Work function, mean nearest-neighbour distance and density of states near the Fermi level of films with (001) faces that contain germanium

Below are 11 films with (001) faces that contain germanium. For each, the table gives work function, mean nearest-neighbour distance and density of states near the Fermi level as calculated with PBE in VASP.

```
crystal          crystal structure                     film  work function (eV)  mean nearest-neighbour distance (Å)  DOS within 0.2 eV of the Fermi level (states/eV per atom)
HfVGe(001)                  I4/mmm                   21.6 Å                3.13                                2.652                                                       0.65
TiSiGe(001)                   C2/c                    8.7 Å                3.81                                2.534                                                       0.77
CrMoSiGe(001)                 P2_1                    9.7 Å                4.21                                2.446                                                       0.68
Ta3Si5Ge(001)                   C2                    6.6 Å                4.23                                2.627                                                       0.77
Ni4Si2GeSn(001)                  –  12 Å, Sn at the surface                4.29                                2.334                                                       0.43
W3Si4Ge2(001)                    –  12 Å, Ge at the surface                4.45                                2.619                                                       0.61
W2Si3Ge(001)                  Imma                   12.0 Å                4.46                                2.582                                                       0.55
Ni4Si3Ge(001)                    –  11 Å, Ge at the surface                4.47                                2.294                                                       0.40
NiGe(001)                     Pnma                    8.8 Å                4.48                                2.365                                                       0.51
Rh3Ge2Sb(001)                    –  10 Å, Sb at the surface                4.60                                2.499                                                       0.51
La2GeC3(001)                     –  13 Å, Ge at the surface                4.99                                1.927                                                       0.38
```

HfVGe(001) has the largest mean nearest-neighbour distance in the table, 2.652 Å. La2GeC3(001) has the smallest mean nearest-neighbour distance, 1.927 Å. A larger mean nearest-neighbour distance mostly goes with a higher density of states near the Fermi level in this table. An example that breaks the trend is W2Si3Ge(001), whose mean nearest-neighbour distance of 2.582 Å is larger than the 2.446 Å of CrMoSiGe(001), but whose density of states near the Fermi level of 0.55 states/eV per atom is lower than the 0.68 states/eV per atom of CrMoSiGe(001). HfVGe(001) and TiSiGe(001) do not follow the trend either. The mean nearest-neighbour distance of HfVGe(001) (2.652 Å) is larger than that of TiSiGe(001) (2.534 Å), but the density of states near the Fermi level of HfVGe(001) (0.65 states/eV per atom) is lower than the density of states near the Fermi level of TiSiGe(001) (0.77 states/eV per atom). Ta3Si5Ge(001) and W3Si4Ge2(001) have nearly the same mean nearest-neighbour distance, 2.627 Å and 2.619 Å. Their density of states near the Fermi level differs clearly: 0.77 states/eV per atom for Ta3Si5Ge(001), 0.61 states/eV per atom for W3Si4Ge2(001).